## Computed maximum zone-centre phonon frequency without LO shift, elastic constant C44, volume per atom and transverse speed of sound for crystals of space group Fm-3m

For 9 crystals of space group Fm-3m, I calculated the maximum zone-centre phonon frequency without LO shift, elastic constant C44, volume per atom and transverse speed of sound with PET-OMat-S as implemented in UPET 0.3.1. The results are collected in the following table.

```
crystal    max. phonon at Γ, no LO shift (cm⁻¹)  C44 (GPa)  volume per atom (Å³)  transverse speed of sound (km/s)
BaLaNi2S6                                   362         11                 19.49                             1.904
Cs2TlNiF6                                   362         19                 18.30                             1.972
CrAu7                                       165         28                 17.60                             1.076
AlAg7                                       179         39                 17.48                             1.646
Cu6Br3N                                     562          3                 17.48                             0.974
InPd6Sn                                     197         67                 16.46                             2.038
Ir7Sb                                       198        191                 15.14                             2.765
Sr2TaGaO6                                   833         95                 12.72                             3.567
La2MnCoO6                                   787         68                 11.92                             2.976
```

In this set, the transverse speed of sound is highest for Sr2TaGaO6 and lowest for Cu6Br3N. The transverse speed of sound and the elastic constant C44 mostly rise together in this table: a higher transverse speed of sound usually goes with a higher elastic constant C44. The tendency does not hold for BaLaNi2S6 and CrAu7. The transverse speed of sound of BaLaNi2S6 is higher (1.904 km/s, against 1.076 km/s for CrAu7). Its elastic constant C44 is lower (11 GPa, against 28 GPa).